# Crystals of space group P3m1: mean nearest-neighbour distance and maximum zone-centre phonon frequency without LO shift

The mean nearest-neighbour distance and maximum zone-centre phonon frequency without LO shift given here for 16 crystals of space group P3m1 are calculated values, obtained with PET-MAD-S 1.6 in UPET 0.3.1.

\begin{tabular}{lrr}
\hline
crystal & mean nearest-neighbour distance (Å) & max. phonon at Γ, no LO shift (cm⁻¹) \\
\hline
ScAuSe2 & 2.585 & 293.23 \\
MgZn2O3 & 1.968 & 602.47 \\
MgZn3Se2S2 & 2.400 & 369.51 \\
NbGaN2 & 1.973 & 721.95 \\
CsKHfF6 & 2.205 & 570.44 \\
Si7C & 2.178 & 748.51 \\
ScIn2BN4 & 1.924 & 1176.95 \\
NaAgF2 & 2.341 & 379.27 \\
Sc2GaB3Sb6 & 2.428 & 566.16 \\
Zn2CdHg3S6 & 2.443 & 328.21 \\
YSc4BN6 & 1.982 & 1181.41 \\
Al3SbAsN & 2.232 & 726.85 \\
Al2InBSb4 & 2.557 & 518.48 \\
AlGa4InN6 & 1.946 & 773.39 \\
B2SbP & 2.041 & 772.91 \\
AlGa2P3 & 2.361 & 441.32 \\
\hline
\end{tabular}

Among the crystals listed, ScAuSe2 has the largest mean nearest-neighbour distance, at 2.585 Å, and ScIn2BN4 the smallest, at 1.924 Å. A general tendency is observed for the maximum zone-centre phonon frequency without LO shift to fall as the mean nearest-neighbour distance rises. An exception is formed by Si7C and MgZn2O3: Si7C has the larger mean nearest-neighbour distance (2.178 Å against 1.968 Å), yet its maximum zone-centre phonon frequency without LO shift is higher (748.51 cm⁻¹ against 602.47 cm⁻¹).